For 9 films with (010) faces that contain oxygen, the band gap and electron affinity given in the table were obtained from HSE06@PBE calculations performed with GPAW 26.7.0. The geometries were taken from earlier relaxations performed with PBE.

```
crystal       crystal structure                    film  band gap (eV)  electron affinity (eV)
ZnWO4(010)                 P2/c                  17.5 Å           4.75                     3.7
MgZnO2(010)              Pmc2_1                  17.0 Å           3.67                     4.1
In2O3(010)                 Pbcn                   8.4 Å           1.52                     6.1
SiGeO4(010)            P2_12_12                   9.4 Å           4.99                     3.8
Si3GeO8(010)               Immm                   9.1 Å           4.80                     4.4
PbCO3(010)                 Pnma                   7.9 Å           5.26                     2.9
Zr2HfO6(010)                  –  8 Å, Hf at the surface           3.49                     1.6
ZrO2(010)                P2_1/c                   5.2 Å           3.70                     1.4
LaBO3(010)               P2_1/m                   5.1 Å           5.88                     1.8
```

The data do not reveal a clear dependence of the band gap on the electron affinity. Among the crystals in the table, In2O3(010) has the largest electron affinity (6.1 eV), whereas ZrO2(010) has the smallest (1.4 eV).